For 12 crystals that contain arsenic, the effective electron mass, effective hole mass and minimum direct gap were computed with CP2K using PBE. The values are collected in the table below. Geometries were taken from an earlier relaxation with PBEsol.

| crystal | structure | electron mass (mₑ) | hole mass (mₑ) | minimum direct gap (eV) |
|---|---|---|---|---|
| In3AsP2 | Cc | 0.03 | 0.07 | 0.312 |
| GaAs | wurtzite | 0.03 | 0.08 | 0.423 |
| Al4In3As4P3 | R3m | 0.09 | 0.24 | 0.862 |
| Al2SbAs | P3m1 | 0.10 | 0.23 | 0.315 |
| Al2AsP | F-43m | 0.31 | 0.28 | 1.463 |
| Al2AsP | R3m | 0.32 | 0.28 | 2.242 |
| Al4InAs3P2 | R3m | 0.34 | 0.28 | 1.208 |
| Al3InAs2P2 | R3m | 0.34 | 0.27 | 1.779 |
| Al2InAsP2 | P3m1 | 0.35 | 0.23 | 1.145 |
| Lu2AsPO8 | I-4m2 | 0.60 | 3.73 | 4.244 |
| Ba3B2As4 | P2_12_12_1 | 0.65 | 1.34 | 1.402 |
| Li2TaAsO6 | R-3 | 0.68 | 2.52 | 3.157 |

Of the crystals listed, Lu2AsPO8 has the largest minimum direct gap, at 4.244 eV, and In3AsP2 the smallest, at 0.312 eV. The table shows a general tendency for the minimum direct gap to rise with the effective hole mass, even if individual crystals depart from it. Counter to this trend, the effective hole mass of Al4InAs3P2 (0.28 mₑ) is larger than that of Al3InAs2P2 (0.27 mₑ), and yet the minimum direct gap of Al4InAs3P2 (1.208 eV) is smaller than that of Al3InAs2P2 (1.779 eV). Another departure concerns Ba3B2As4, whose effective hole mass of 1.34 mₑ is larger than the 0.28 mₑ of Al2AsP (R3m). Even so, the minimum direct gap of Ba3B2As4 (1.402 eV) is smaller than that of Al2AsP (R3m) (2.242 eV).